# Band gap and lattice parameter a of crystals with the cubic perovskite structure

We calculate the band gap and lattice parameter a of 6 crystals with the cubic perovskite structure with PBE, using the unnamed code, and collect the results in the table below. The mean atomic mass is not a calculated result. It follows from the formula.

| crystal | band gap (eV) | mean atomic mass (u) | a (Å) |
|---|---|---|---|
| NaMgF3 | 5.9 | 20.86 | 3.96 |
| CaTiO3 | 1.9 | 27.19 | 3.88 |
| LaAlO3 | 3.5 | 42.78 | 3.81 |
| KTaO3 | 2.2 | 53.61 | 4.02 |
| CaHfSe3 | 0.2 | 91.10 | 5.19 |
| TlPbF3 | 1.9 | 93.71 | 4.85 |

The band gap ranges from 0.2 eV for CaHfSe3 to 5.9 eV for NaMgF3. The table shows a tendency for mean atomic mass to fall where band gap rises. Compare KTaO3 with CaTiO3: KTaO3 has the larger band gap, 2.2 eV against 1.9 eV, while its mean atomic mass of 53.61 u is higher than the 27.19 u of CaTiO3.